Calculated Poisson's ratio, transverse speed of sound and elastic constant C11 for crystals that contain copper

Entries: 8 crystals that contain copper. Columns: Poisson's ratio, transverse speed of sound and elastic constant C11, as calculated with PBEsol in the unnamed code.

| crystal | Poisson's ratio | transverse speed of sound (km/s) | C11 (GPa) |
|---|---|---|---|
| Ti3Cu2Mo (P-3m1) | 0.384 | 2.4 | 239.41 |
| AlCuPd2 (I4/mmm) | 0.341 | 2.6 | 253.56 |
| AlCuPt2 (I4/mmm) | 0.335 | 2.4 | 310.61 |
| Cu2ZnSnS4 (I-42m) | 0.329 | 2.6 | 104.40 |
| Y2CuO4 (I4/mmm) | 0.320 | 3.3 | 311.19 |
| Ce2CuO4 (I4/mmm) | 0.317 | 3.0 | 281.07 |
| Al4CuW (I4/mmm) | 0.239 | 3.6 | 160.22 |
| Al4CuMo (I4/mmm) | 0.235 | 4.1 | 156.46 |

Crystals with a higher transverse speed of sound mostly have a lower Poisson's ratio. Not every pair follows this. For AlCuPd2 the transverse speed of sound is 2.6 km/s, for AlCuPt2 it is 2.4 km/s, yet the Poisson's ratio of AlCuPd2, at 0.341, is higher than the 0.335 of AlCuPt2.